The table covers 9 crystals of space group P4/nmm. Their band gaps were not measured but calculated, using WC as implemented in Elk 10.4.9. The crystal structures had been relaxed with r2SCAN before these calculations. The mean atomic mass in the table was not a result of the calculations but followed from the formula.

| crystal | band gap (eV) | mean atomic mass (u) |
|---|---|---|
| LiAlGe | 0.00 | 36 |
| TaVGe | 0.00 | 102 |
| TaWGe | 0.00 | 146 |
| NaAlGe | 0.00 | 41 |
| RbLiSe | 2.27 | 57 |
| LaSCl | 2.64 | 69 |
| BiOF | 3.15 | 81 |
| LaClO | 3.98 | 63 |
| BaClF | 5.29 | 64 |

The 4 crystals that contain germanium averaged 0.00 eV in band gap, while all other crystals averaged 3.47 eV. The mean atomic mass and the band gap showed no clear relation in this table.